# Crystals that contain tungsten: calculated effective electron mass and band gap

Using PBE in CP2K 2026.2, we calculate the effective electron mass and band gap for each of 6 crystals that contain tungsten. The table shows the values.

| crystal | electron mass (mₑ) | band gap (eV) |
|---|---|---|
| MgZnW2O8 (P2) | 1.7 | 3.057 |
| GaCuW2O8 (P2) | 1.6 | 0.493 |
| W2Pb6Br3ClO10 (Amm2) | 1.6 | 2.420 |
| WSe3 (P4/ncc) | 0.7 | 0.599 |
| WSe3 (Pbca) | 0.7 | 0.562 |
| Cs2HfWCl6 (P-3m1) | 0.1 | 0.478 |

The band gap tends to rise with the effective electron mass: where the effective electron mass is larger, the band gap is mostly larger too. GaCuW2O8 and WSe3 (P4/ncc) go against this tendency. The effective electron mass of GaCuW2O8 is larger (1.6 mₑ against 0.7 mₑ), yet its band gap is smaller (0.493 eV against 0.599 eV). Averaged over the 3 crystals that contain oxygen, the band gap is 1.990 eV, against 0.546 eV for the remaining crystals.